For 7 films with (001) faces, the electron affinity and minimum direct gap were calculated with rev-vdW-DF2 in CP2K. The values are given below. Geometries: relaxed earlier with PBEsol.

```
crystal         crystal structure    film  electron affinity (eV)  minimum direct gap (eV)
LiAgF4(001)                P2_1/c  12.1 Å                   8.425                     0.59
GaInO3(001)                  C2/m  11.8 Å                   6.216                     0.60
TaInSe2S2(001)             P2_1/c  12.7 Å                   5.660                     0.46
SiO2(001)                P4_12_12   5.3 Å                   4.328                     3.67
ScAlN2(001)              I4_1/amd   4.2 Å                   2.803                     1.05
Sc4InN5(001)                 I4/m   4.5 Å                   2.615                     1.50
BaO(001)                rock salt  16.8 Å                   1.458                     2.02
```

SiO2(001) has the largest minimum direct gap (3.67 eV) and TaInSe2S2(001) the smallest minimum direct gap (0.46 eV). A tendency is seen for the minimum direct gap to be smaller in crystals whose electron affinity is larger. Against the tendency, the minimum direct gap of SiO2(001) is larger than that of Sc4InN5(001) (3.67 eV against 1.50 eV), although SiO2(001) has the larger electron affinity (4.328 eV against 2.615 eV). Split by whether they contain oxygen, the crystals give mean minimum direct gaps of 2.10 eV (3 crystals) and 0.90 eV (the rest).